# Longitudinal speed of sound and density of states near the Fermi level, calculated for crystals that contain lead

Calculated with PBEsol in VASP, the longitudinal speed of sound and density of states near the Fermi level of 20 crystals that contain lead are listed here.

```
crystal           structure  longitudinal speed of sound (km/s)  DOS within 0.2 eV of the Fermi level (states/eV per atom)
Ti3PbB                Pm-3m                               5.679                                                       0.75
YCu2Pb              Heusler                               3.612                                                       0.33
SnPb                 P4/mmm                               2.653                                                       0.59
NaPbO2               P4/mmm                               4.741                                                       0.18
BaAlPb                P-6m2                               3.263                                                       0.54
LiPb              CsCl type                               2.610                                                       0.34
PtPb              NiAs type                               3.229                                                       0.49
Sc3PbC                Pm-3m                               5.798                                                       0.50
Hf3PbB                Pm-3m                               4.146                                                       0.54
Si3Pb                 P-4m2                               4.840                                                       0.07
Cs2CdPbH6             Fm-3m                               3.221                                                       0.11
Si5Pb                  P3m1                               5.320                                                       0.17
RuPbO3     cubic perovskite                               5.375                                                       0.65
Li2CuPb               F-43m                               3.467                                                       0.26
Ge2PbC3                P3m1                               6.059                                                       0.18
Mg2Pb          antifluorite                               3.606                                                       0.10
Pd3Pb            Cu3Au type                               4.196                                                       0.33
HgPbS2               P4/mmm                               3.419                                                       0.23
Pb2HN                  R-3m                               3.006                                                       0.24
Hg2Pb                P6/mmm                               2.152                                                       0.34
```

In these data, density of states near the Fermi level does not follow longitudinal speed of sound in any clear way. BaAlPb and Cs2CdPbH6 have nearly the same longitudinal speed of sound, 3.263 km/s and 3.221 km/s, but clearly different densities of states near the Fermi level, 0.54 states/eV per atom and 0.11 states/eV per atom.